## Density of states near the Fermi level and formation energy for a set of crystals of space group Pm-3m

We used GPAW with r2SCAN to calculate the density of states near the Fermi level and formation energy of 7 crystals of space group Pm-3m. The table shows the values.

| crystal | DOS within 0.2 eV of the Fermi level (states/eV per atom) | formation energy (eV/atom) |
|---|---|---|
| Ti3AlGe | 0.867 | 0.22 |
| Ti3AlSi | 0.773 | 0.11 |
| Ti3AlC | 0.572 | -0.69 |
| Ta4CN3 | 0.408 | -0.90 |
| Ta3WC4 | 0.344 | -0.49 |
| Cd3PbTe4 | 0.214 | -0.39 |
| Y3InP4 | 0.155 | -1.39 |

The formation energy and the density of states near the Fermi level tend to rise together. An exception is Cd3PbTe4. Its formation energy is higher than that of Ti3AlC (-0.39 eV/atom against -0.69 eV/atom), but its density of states near the Fermi level is lower: 0.214 states/eV per atom against 0.572 states/eV per atom. At 0.22 eV/atom, the formation energy of Ti3AlGe is the highest in the set. The formation energy of Y3InP4 is the lowest, at -1.39 eV/atom. Down the group, the formation energy rises at each step: Ti3AlC -0.69 eV/atom, Ti3AlSi 0.11 eV/atom, Ti3AlGe 0.22 eV/atom.